Using SIESTA at the PW91 level, the Fermi velocity, maximum atomic spin moment and degree of spin polarisation near the Fermi level were computed for 9 crystals that contain palladium, and the table below reports them. Structural relaxation was carried out earlier with PBEsol, and the relaxed structures served as input for these calculations. While the other values are calculated, the mean atomic mass is simply obtained from the chemical formula.

```
crystal             mean Fermi velocity (×10⁵ m/s)  max. spin moment of an atom (μB)  mean atomic mass (u)  degree of spin polarisation (%)
MnPdTe2 (P-3m1)                               6.04                               3.8                104.14                               26
FePd3 (Cu3Au type)                            3.33                               3.4                 93.78                               43
Fe2PdPt (Pmmm)                                4.51                               2.9                103.30                               51
MnFeNiPd (P4mm)                               3.78                               3.7                 68.97                               53
FeCoNiPd (Pmmm)                               3.50                               2.9                 69.97                               62
CoPdPt (P3m1)                                 3.84                               2.0                120.14                               67
Co3Pd (Pmmm)                                  2.98                               1.8                 70.80                               73
NiPd (R-3m)                                   2.95                               0.8                 82.56                               79
Ni3Pd (Cmmm)                                  2.46                               0.7                 70.62                               80
```

In general, a larger maximum atomic spin moment goes along with a lower degree of spin polarisation near the Fermi level in these crystals, with some exceptions. The tendency does not hold for MnFeNiPd and FePd3. Here the crystal with the larger maximum atomic spin moment is MnFeNiPd (3.7 μB against 3.4 μB), but the degree of spin polarisation near the Fermi level of MnFeNiPd (53 %) is higher than that of FePd3 (43 %). Of the crystals in the table, Ni3Pd has the highest degree of spin polarisation near the Fermi level, at 80 %, and MnPdTe2 the lowest degree of spin polarisation near the Fermi level, at 26 %.